The table below lists the density and volume per atom of 10 crystals of three elements, all calculated with PBEsol in CP2K.

```
crystal  structure  density (g/cm³)  volume per atom (Å³)
WMo3N4        Pmm2             11.0                 9.973
KClF4       I4/mcm              2.4                17.031
TaNbP2        Imm2              8.9                15.598
NiRuSi2       P2_1              7.4                12.066
SiGeO4        Pmma              2.4                19.243
HfWN2       P4/mmm             15.3                10.568
KSbP2        Fd-3m              1.9                47.838
Zr2InC    P6_3/mmc              7.1                18.122
TiWSe5        I4mm              4.0                37.128
Ti2GeO6       C222              2.6                18.901
```

As a broad tendency, the crystals with the higher density are those with the smaller volume per atom, but the tendency admits exceptions. Compare TiWSe5 with KClF4. The density is 4.0 g/cm³ for TiWSe5 and 2.4 g/cm³ for KClF4, so that of TiWSe5 is higher. Even so, the volume per atom of TiWSe5, 37.128 Å³, is larger than that of KClF4, 17.031 Å³.

The atoms of TiWSe5 take up more room than those of KClF4, yet TiWSe5 is denser. The explanation is that its atoms are heavier on average, at 90 u against 25 u, and since density is mean atomic mass over volume per atom, the mass wins. It is useful to split the table. The 3 crystals that contain tungsten average 10.1 g/cm³ in density, while the others average 4.7 g/cm³. The density spans a range from 1.9 g/cm³ for KSbP2 up to 15.3 g/cm³ for HfWN2.